Crystals of space group Amm2 compared by formation energy, mean nearest-neighbour distance and density of states near the Fermi level

Below are formation energy, mean nearest-neighbour distance and density of states near the Fermi level of 10 crystals of space group Amm2. None of the values is measured. They were computed in GPAW 26.7.0 with LDA.

| crystal | formation energy (eV/atom) | mean nearest-neighbour distance (Å) | DOS within 0.2 eV of the Fermi level (states/eV per atom) |
|---|---|---|---|
| CaHfPt2 | -0.88 | 2.7329 | 0.5 |
| ZrTiSi4 | -0.70 | 2.5106 | 0.2 |
| TiNbSi4 | -0.58 | 2.4861 | 0.4 |
| HfTiGe2 | -0.54 | 2.6137 | 0.4 |
| TiTaGe2 | -0.37 | 2.6757 | 0.5 |
| TiTaAl4 | -0.35 | 2.6837 | 0.4 |
| TaWSi2Ge2 | -0.29 | 2.6528 | 0.3 |
| Mg3Zr3Tl2 | -0.11 | 2.9482 | 0.8 |
| Mg3Hf3Tl2 | -0.02 | 2.9453 | 0.6 |
| B4BiP3 | 0.03 | 1.9812 | 0.0 |

The trend is positive. A larger mean nearest-neighbour distance usually comes with a higher density of states near the Fermi level. Not every pair fits. For TaWSi2Ge2, the mean nearest-neighbour distance is 2.6528 Å, larger than the 2.4861 Å of TiNbSi4. Its density of states near the Fermi level of 0.3 states/eV per atom is lower than the 0.4 states/eV per atom of TiNbSi4. The largest mean nearest-neighbour distance belongs to Mg3Zr3Tl2, at 2.9482 Å. The smallest belongs to B4BiP3, at 1.9812 Å.